**Crystals of space group P-6m2: electron–phonon coupling constant, volume per atom and phonon-limited resistivity at 300 K**

The table lists the electron–phonon coupling constant, volume per atom and phonon-limited resistivity at 300 K of 6 crystals of space group P-6m2, calculated with r2SCAN in the unnamed plane-wave code. The mean atomic mass follows directly from the formula and is not a calculated value.

```
crystal  mean atomic mass (u)  electron–phonon coupling λ  volume per atom (Å³)  resistivity from phonons at 300 K (μΩ cm)
W2P3                     92.1                       0.325                15.653                                       36.9
HfTaAlC                  99.6                       0.336                15.248                                       28.8
PtIr3                   192.9                       0.839                14.546                                       18.4
TaCo6Mo                  78.8                       0.247                11.397                                       16.9
Ir3Mo                   168.2                       0.501                14.476                                       14.9
Zn3Pt                    97.8                       0.396                14.485                                        9.1
```

As a tendency, the phonon-limited resistivity at 300 K is higher where the volume per atom is larger. Zn3Pt and TaCo6Mo go against it. Although the volume per atom of Zn3Pt (14.485 Å³) is larger than that of TaCo6Mo (11.397 Å³), its phonon-limited resistivity at 300 K (9.1 μΩ cm) is lower than the 16.9 μΩ cm of TaCo6Mo. The phonon-limited resistivity at 300 K ranges from 9.1 μΩ cm for Zn3Pt to 36.9 μΩ cm for W2P3.